## Mean nearest-neighbour distance and net spin moment per atom across crystals that contain strontium

Using VASP 6.6.1 at the PBEsol level, we have calculated the mean nearest-neighbour distance and net spin moment per atom of 8 crystals that contain strontium, and the table below sets them side by side.

```
crystal,mean nearest-neighbour distance (Å),net moment per atom (μB)
Sr2Mn2SiGe (Pmm2),2.7419,1.3
Sr2ZrRuO6 (I4/m),2.1107,0.2
SrZrFe2O6 (R32),1.9873,0.6
Sr2NiTeO6 (C2/m),2.0629,0.2
Sr2MnTeO6 (I4/m),2.0972,0.5
Sr3Ni2O5 (Immm),2.0851,0.1
SrMnSeO6 (P312),1.9014,0.3
SrMnBi2 (P4/nmm),3.0451,0.0
```

The mean nearest-neighbour distance is largest for SrMnBi2, where it reaches 3.0451 Å, and smallest for SrMnSeO6, where it comes to 1.9014 Å. The mean nearest-neighbour distance does not appear to follow the net spin moment per atom in any clear way across this table.